## Table of surface energy relative to the bulk and H2, electron affinity and minimum direct gap for films that contain silicon

Calculated values of surface energy relative to the bulk and H2, electron affinity and minimum direct gap are given for 9 films that contain silicon. All calculations were carried out in VASP at the PBE level.

```
crystal,crystal structure,film,surface energy against bulk and H2 (J/m²),electron affinity (eV),minimum direct gap (eV)
Si2Sn(010),Imm2,"12.4 Å, H-capped",0.294,3.87,0.62
Si3Ge(100),P2/m,"19.2 Å, H-capped",0.180,3.89,0.88
Si3Sn(100),Pmma,"6.0 Å, H-capped",0.127,3.74,0.93
Si2Ge3Sn(010),Imm2,"6.1 Å, H-capped",0.217,3.47,1.06
SiGe2Sn(11-20),R3m,"8.4 Å, H-capped",0.223,3.64,1.16
Si4GeSn(11-20),P3m1,"8.1 Å, H-capped",0.114,3.48,1.21
SiSn(100),Pmm2,"6.4 Å, H-capped",0.227,3.39,1.33
SiGe(11-20),P-3m1,"4.0 Å, H-capped",0.202,2.86,2.86
SiC(11-20),wurtzite,"7.7 Å, H-capped",-0.035,2.07,3.08
```

The minimum direct gap and the electron affinity largely run in opposite directions: the larger the electron affinity, the smaller the minimum direct gap in most cases. Against this tendency, the minimum direct gap of Si3Ge(100) (0.88 eV) is larger than that of Si2Sn(010) (0.62 eV), even though the electron affinity of Si3Ge(100) (3.89 eV) is larger than that of Si2Sn(010) (3.87 eV). Among the listed crystals, the minimum direct gap of SiC(11-20) is largest and that of Si2Sn(010) is smallest, with 3.08 eV and 0.62 eV respectively.